**Calculated minimum direct gaps for crystals that contain nitrogen**

For 13 crystals that contain nitrogen, we calculated the minimum direct gaps with HSE06, using PySCF 2.15.1. The results are collected in the following table. The atomic positions and cell shapes were relaxed with PBEsol first. The column with the mean atomic mass needs no calculation, since the formula alone determines it.

```
crystal,structure,mean atomic mass (u),minimum direct gap (eV)
AlN,NiAs type,20.49,6.5
GaAlN2,Pmn2_1,31.18,4.2
Al2GaN3,P3m1,27.62,4.3
ScN,P6_3/mmc,29.48,2.2
Sc2GaN3,P-3m1,33.61,3.1
GaN,zinc blende,41.87,2.8
ZnSiN2,R3m,30.37,2.1
SnNF,half-Heusler,50.57,1.3
GaBN2,P3m1,27.14,4.7
AlIn3N4,P3m1,53.43,1.2
ScBN2,P3m1,20.95,3.2
ScInN2,P3m1,46.95,2.4
ScAl2N3,P3m1,23.49,4.3
```

- Looking at the minimum direct gap column, the values range from 1.2 eV for AlIn3N4 up to 6.5 eV for AlN.
- On the whole, a higher mean atomic mass tends to come with a smaller minimum direct gap.
- An exception: Sc2GaN3 has a mean atomic mass of 33.61 u and ScN one of 29.48 u, so the mean atomic mass of Sc2GaN3 is higher. Even so, the minimum direct gap of Sc2GaN3 (3.1 eV) is larger than that of ScN (2.2 eV).
- Splitting the table helps here: the 5 crystals that contain aluminium have an average minimum direct gap of 4.1 eV, the other crystals one of 2.7 eV.